The following table contains the mean nearest-neighbour distance and surface energy of 11 films with (001) faces that contain oxygen. None of the values are measured. They were obtained from calculations with PET-OMat-S+D3(BJ) in UPET 0.3.1.

```
crystal       crystal structure    film  mean nearest-neighbour distance (Å)  surface energy (J/m²)
HfVO4(001)                 P2_1   9.9 Å                                 1.98                    2.7
SnO2(001)                rutile   6.4 Å                                 2.00                    1.9
Si3GeO8(001)               Immm   9.1 Å                                 1.76                    1.5
CaSnO3(001)                Pnma   8.4 Å                                 2.11                    1.5
HfSnO4(001)              P2_1/m  13.6 Å                                 2.07                    1.5
LaScO3(001)                Pnma   8.5 Å                                 2.12                    1.4
GaBiO3(001)                Pcca   9.9 Å                                 1.91                    1.4
ZrHfO4(001)                P2/c   7.9 Å                                 2.06                    1.4
TiO2(001)              I4_1/amd   7.2 Å                                 1.94                    1.3
MgO(001)              rock salt   4.2 Å                                 2.11                    1.3
SrZnO2(001)                Pnma  11.3 Å                                 2.07                    1.2
```

No clear connection between the surface energy and the mean nearest-neighbour distance can be seen among these crystals. Among the crystals in the table, LaScO3(001) has the largest mean nearest-neighbour distance, at 2.12 Å, and Si3GeO8(001) the smallest, at 1.76 Å.